How crystals that contain hydrogen compare in band gap and formation energy

What follows are the calculated band gap and formation energy of 7 crystals that contain hydrogen. The method was r2SCAN, and the program was VASP.

```
crystal	structure	band gap (eV)	formation energy (eV/atom)
Ba2HI2F	P2_1/m	3.94	-2.4100
MnH4Br2O2	C2/m	2.96	-1.1748
SrH2	fluorite	1.21	-0.6346
Zn2PHS5	P-1	2.63	-0.5018
MgCdB4H16	Cmm2	5.04	-0.1252
CdB2H8	P4_2nm	4.28	-0.0295
GaH3	Fd-3m	0.68	0.2163
```

In this table, the band gap and the formation energy show no clear relation. The formation energy spans a range from -2.4100 eV/atom for Ba2HI2F to 0.2163 eV/atom for GaH3.